Below are maximum shift of a host atom, outward shift of the neighbours and defect formation energy of 16 lithium vacancies. All values were calculated in VASP with PBEsol.

| crystal | crystal structure | defect | max. shift of a host atom (Å) | mean outward shift of neighbours (Å) | defect formation energy (eV) |
|---|---|---|---|---|---|
| Li2NbBiO6 | R3 | Li vacancy (site 2 of 2), cell of 39 atoms | 0.216 | 0.110 | 5.43 |
| BaLi2Ta2O7 | I4/mmm | Li vacancy, cell of 23 atoms | 0.107 | 0.105 | 4.96 |
| LiIO3 | P6_3 | Li vacancy, cell of 29 atoms | 0.417 | 0.130 | 4.79 |
| Li5SbO5 | C2/m | Li vacancy (site 1 of 3), cell of 43 atoms | 0.259 | 0.119 | 4.61 |
| Li2CdSiO4 | C2/m | Li vacancy, −2.4% biaxial strain in the (001) plane, cell of 23 atoms | 0.229 | 0.042 | 3.97 |
| KLiAgI3 | Pmm2 | Li vacancy, cell of 23 atoms | 0.312 | −0.016 | 2.88 |
| Li3VCo2O6 | C2/m | Li vacancy (site 1 of 2), cell of 23 atoms | 0.131 | 0.063 | 2.16 |
| LiMgN | Pnma | Li vacancy, cell of 23 atoms | 0.430 | −0.082 | 1.95 |
| LiRh | WC type | Li vacancy, cell of 35 atoms | 0.100 | −0.047 | 1.51 |
| Li3Bi | P6_3/mmc | Li vacancy (11-fold site), cell of 23 atoms | 0.388 | −0.089 | 1.44 |
| LiCoAs | P4/nmm | Li vacancy, cell of 23 atoms | 0.080 | −0.003 | 1.27 |
| Li4SO3 | P3m1 | Li vacancy (site 4 of 4), cell of 31 atoms | 0.347 | 0.041 | 1.21 |
| Li2Si | R-3m | Li vacancy (11-fold site), cell of 23 atoms | 0.324 | −0.076 | 0.89 |
| LiGa2Cd | P2/m | Li vacancy (site 2 of 2), cell of 23 atoms | 0.316 | −0.064 | 0.85 |
| Li | bcc | Li vacancy, cell of 53 atoms | 0.200 | −0.200 | 0.57 |
| Li11Mg | P-6m2 | Li vacancy (site 2 of 6), cell of 47 atoms | 0.951 | 0.017 | 0.51 |

Where the defect formation energy is higher, the outward shift of the neighbours is mostly larger as well. The trend does not hold for the Li vacancy in LiMgN and the Li vacancy in Li11Mg. The Li vacancy in LiMgN has the higher defect formation energy, 1.95 eV against 0.51 eV, but its outward shift of the neighbours is smaller, −0.082 Å against 0.017 Å.

The energies given are for neutral defects, taking the pure elements as the source and sink of atoms.